**Table of Poisson's ratio and Young's modulus for crystals that contain titanium**

This table gives Poisson's ratio and Young's modulus for 9 crystals that contain titanium. None of these values are measured. They come from PET-OMAD-S calculations carried out in UPET.

```
crystal      structure  Poisson's ratio  Young's modulus (GPa)
TiGe          P6_3/mmc            0.403                   51.9
TiAlAgRu         F-43m            0.407                   92.4
TiTa2MoSi4        Pmm2            0.362                  146.6
TiCoCuO4          Imma            0.365                  151.8
Ti2TaPd3Ge3       Amm2            0.335                  166.6
Ti2Pt2SiGe       P-4m2            0.327                  170.0
Ti2NbMoSi4        Pmm2            0.315                  179.0
Hf4Ti2CN5        P-3m1            0.255                  361.7
ZrTi2CN2        I4/mmm            0.235                  391.1
```

The Poisson's ratio and the Young's modulus tend to move in opposite directions here: a higher Poisson's ratio usually comes with a lower Young's modulus. The trend does not hold for TiAlAgRu and TiGe. The Poisson's ratio is 0.407 for TiAlAgRu and 0.403 for TiGe, while the Young's modulus is 92.4 GPa and 51.9 GPa respectively, so the Young's modulus of TiAlAgRu is higher. Of all the crystals listed, TiAlAgRu has the highest Poisson's ratio, at 0.407. The lowest value belongs to ZrTi2CN2, at 0.235.